Results for crystals that contain tellurium: densities of states near the Fermi level

For 12 crystals that contain tellurium, the densities of states near the Fermi level were calculated in GPAW at the LDA level and are listed in the table. Structure relaxation was done earlier, with PBE+D3(BJ). Mean atomic masses come directly from the formulas, not from the calculations.

| crystal | DOS within 0.2 eV of the Fermi level (states/eV per atom) | mean atomic mass (u) |
|---|---|---|
| IrTe2 (CdI2 type) | 0.587 | 149.14 |
| TaTe2 (C2/m) | 0.363 | 145.38 |
| Pt3Te2Se4 (P3m1) | 0.348 | 128.48 |
| SnTe2 (P6_3mc) | 0.555 | 124.64 |
| Re2Te2SeS (P3m1) | 0.766 | 123.11 |
| HfTiTe4 (P-3m1) | 0.386 | 122.79 |
| NbReTe2Se2 (P3m1) | 0.796 | 115.38 |
| HfReTe2S2 (P3m1) | 0.774 | 114.00 |
| ZrHfTe2Se2 (P2/m) | 0.228 | 113.81 |
| SiTe2 (CdI2 type) | 0.488 | 94.43 |
| TaMoTeS3 (P3m1) | 0.424 | 83.45 |
| V2TeSeS2 (P3m1) | 0.969 | 62.10 |

The density of states near the Fermi level varies without a clear pattern when the crystals are ordered by mean atomic mass. Close in mean atomic mass (114.00 u against 113.81 u), HfReTe2S2 and ZrHfTe2Se2 still differ clearly in density of states near the Fermi level (0.774 states/eV per atom against 0.228 states/eV per atom). Of all entries, V2TeSeS2 reaches the highest density of states near the Fermi level with 0.969 states/eV per atom, while ZrHfTe2Se2 stays at 0.228 states/eV per atom, the lowest value listed. The 3 crystals that contain rhenium have a mean density of states near the Fermi level of 0.779 states/eV per atom, the others one of 0.483 states/eV per atom.